# A table of longitudinal speed of sound, shear modulus and Poisson's ratio for crystals that contain cerium

This table collects calculated values for 9 crystals that contain cerium. The properties shown are longitudinal speed of sound, shear modulus and Poisson's ratio, and every value comes from PBEsol calculations in the unnamed code.

| crystal | structure | longitudinal speed of sound (km/s) | shear modulus (GPa) | Poisson's ratio |
|---|---|---|---|---|
| Ce3ZrO8 | P4/mmm | 6.7 | 83.9 | 0.321 |
| Ce3TiO8 | C2/m | 6.2 | 45.5 | 0.394 |
| Ce2ZrS6 | P-3m1 | 5.0 | 24.7 | 0.374 |
| Ce3ZrO8 | C2/m | 6.7 | 84.3 | 0.319 |
| Ce2YO3 | P-3m1 | 6.0 | 92.9 | 0.261 |
| RbCeSeO | Pmm2 | 3.1 | 10.6 | 0.335 |
| Ce3HfO8 | C2/m | 6.3 | 85.2 | 0.319 |
| Ce3SnO8 | C2/m | 6.1 | 61.3 | 0.353 |
| CeZr3O8 | Pm-3m | 7.5 | 100.1 | 0.315 |

The crystal with the highest shear modulus is CeZr3O8 (100.1 GPa), and the one with the lowest shear modulus is RbCeSeO (10.6 GPa). Comparing any two crystals in the table, the one with the higher shear modulus will usually have the lower Poisson's ratio. This is a general pattern rather than a rule without exceptions. Ce3TiO8 does not follow this pattern. Its shear modulus of 45.5 GPa is higher than the 10.6 GPa of RbCeSeO, yet its Poisson's ratio, 0.394, is higher than that of RbCeSeO (0.335). A simple series shows a clear trend. In Ce3TiO8 45.5 GPa, Ce3ZrO8 (C2/m) 84.3 GPa, Ce3HfO8 85.2 GPa, one element is replaced by the next one down its group, and each replacement raises the shear modulus.